# Calculated substitution energy and maximum gap near the Fermi level of point defects in crystals that contain silicon

This entry covers 8 point defects in crystals that contain silicon. Their substitution energy and maximum gap near the Fermi level were calculated with LDA, using GPAW 26.7.0.

```
crystal    crystal structure                      defect  substitution energy (eV)  max. gap near the Fermi level (eV)
Mg2SiGeO6                 R3  Cu-doped, cell of 40 atoms                     5.543                                3.25
Si3Ge3N8                  R3  In-doped, cell of 28 atoms                     2.606                                2.89
Ge2SiN4                   Pm   C-doped, cell of 28 atoms                     3.561                                2.04
ZrSiGe2O8               C2/m  Bi-doped, cell of 48 atoms                     8.555                                1.16
HfSiC2                   R3m   P-doped, cell of 28 atoms                    -0.966                                0.97
ZnSiN2                  P3m1  In-doped, cell of 36 atoms                     2.173                                0.86
SiGe                    P3m1   B-doped, cell of 36 atoms                     0.716                                0.39
Si5Ge                   P2/m  As-doped, cell of 24 atoms                     0.341                                0.24
```

Bi-doped ZrSiGe2O8 has the highest substitution energy in the table, at 8.555 eV. P-doped HfSiC2 has the lowest, at -0.966 eV. A larger maximum gap near the Fermi level usually goes with a higher substitution energy here. This is a tendency, not a strict rule. Compare In-doped Si3Ge3N8 with Bi-doped ZrSiGe2O8. The maximum gap near the Fermi level of In-doped Si3Ge3N8 is larger, at 2.89 eV versus 1.16 eV. Its substitution energy, at 2.606 eV versus 8.555 eV, is lower all the same. One more exception comes from P-doped HfSiC2 and B-doped SiGe. Although the maximum gap near the Fermi level of P-doped HfSiC2 is larger at 0.97 eV, compared with 0.39 eV for B-doped SiGe, the substitution energy of P-doped HfSiC2 is lower at -0.966 eV, compared with 0.716 eV for B-doped SiGe. The defects are neutral. Their energies are for atoms exchanged with the pure elements.